Calculations with r2SCAN+D4 in VASP 6.6.1 were carried out for 10 single layers. The table gives the resulting ionisation energy, minimum direct gap and electron affinity. All calculations were performed on structures that had been relaxed beforehand with PBE+D3(BJ).

```
crystal	ionisation energy (eV)	minimum direct gap (eV)	electron affinity (eV)
AlOF	8.4	6.68	1.700
CaHBr	7.2	4.79	2.407
Ga5InTe6	5.2	1.65	3.532
GaTe	5.6	2.36	3.738
Bi2Sb4Te6Se3	5.2	1.21	4.234
MgIn2Se4	5.6	1.28	4.328
Bi2Se3	6.2	1.58	4.919
Bi4Te3S3	5.7	1.00	4.940
Bi2S3	6.7	1.76	5.198
SI2O6	7.7	2.59	5.276
```

- The mean ionisation energy is 5.4 eV for the 4 crystals that contain tellurium and 7.0 eV for all other crystals in the table.
- A larger minimum direct gap mostly goes together with a higher ionisation energy in this table.
- The tendency does not hold for Ga5InTe6 and Bi4Te3S3: with 1.65 eV the minimum direct gap of Ga5InTe6 is larger than the 1.00 eV of Bi4Te3S3, while the ionisation energy of Ga5InTe6, 5.2 eV, is lower than that of Bi4Te3S3, 5.7 eV.